**Crystals of three elements: calculated electronic permittivity and band gap**

Using Quantum ESPRESSO 7.5 with PBE, electronic permittivity and band gap were calculated for 7 crystals of three elements. The table gives the results. Relaxation of the structures was done separately, with LDA, before the runs listed here. Unlike the other columns, the mean atomic mass needs no calculation, only the formula.

```
crystal  structure  electronic relative permittivity  mean atomic mass (u)  band gap (eV)
CaTiO3        P4mm                             5.531                 27.19           2.26
Al3InN4      Pm-3m                             5.944                 31.47           2.17
SrTiO3        P4mm                             6.184                 36.70           1.95
CaZnO2        P3m1                             4.069                 34.36           1.76
KNbO3         P4mm                             5.874                 36.00           1.66
PbTiO3        P4mm                             7.398                 60.61           1.62
Zr2SN2    P6_3/mmc                             9.560                 48.50           0.61
```

Broadly, where the mean atomic mass is higher, the band gap is smaller. Not every pair fits. SrTiO3 has 36.70 u for the mean atomic mass and CaZnO2 has 34.36 u, but the band gap of SrTiO3 (1.95 eV) is larger than that of CaZnO2 (1.76 eV). Between Zr2SN2 (0.61 eV) and CaTiO3 (2.26 eV) lies the whole spread of band gap in this table.